# Density of states near the Fermi level and volume per atom across crystals that contain silver

The rows hold 11 crystals that contain silver. Their density of states near the Fermi level and volume per atom are calculated values, obtained with r2SCAN in VASP. Mean atomic masses follow from the formulas. They are not results of the calculations.

| crystal | structure | mean atomic mass (u) | DOS within 0.2 eV of the Fermi level (states/eV per atom) | volume per atom (Å³) |
|---|---|---|---|---|
| InAgSn2 | C2/m | 115 | 0.41 | 24.8 |
| In4Ag3 | Amm2 | 112 | 0.34 | 21.8 |
| In4Ag5Sn | Cm | 112 | 0.31 | 21.6 |
| InAgSe2 | R3m | 95 | 0.16 | 28.3 |
| NiCu2Ag3Sb2 | R3m | 94 | 0.24 | 16.9 |
| CuAg | R-3m | 86 | 0.27 | 14.6 |
| Cu4Ag3 | I4/mmm | 83 | 0.29 | 14.0 |
| AlAg2 | I4/mmm | 81 | 0.21 | 16.3 |
| GaAgSi | half-Heusler | 69 | 0.25 | 18.4 |
| Al2CuAg | R3m | 56 | 0.26 | 15.1 |
| Ag2PdH4 | I4/mmm | 47 | 0.03 | 10.7 |

InAgSn2 has the highest density of states near the Fermi level in the table, 0.41 states/eV per atom. Ag2PdH4 has the lowest density of states near the Fermi level, 0.03 states/eV per atom. Mean atomic mass and density of states near the Fermi level go together, as a rule. A higher mean atomic mass mostly comes with a higher density of states near the Fermi level. InAgSe2 and Al2CuAg go against this. InAgSe2 has the higher mean atomic mass (95 u against 56 u) but the lower density of states near the Fermi level (0.16 states/eV per atom against 0.26 states/eV per atom).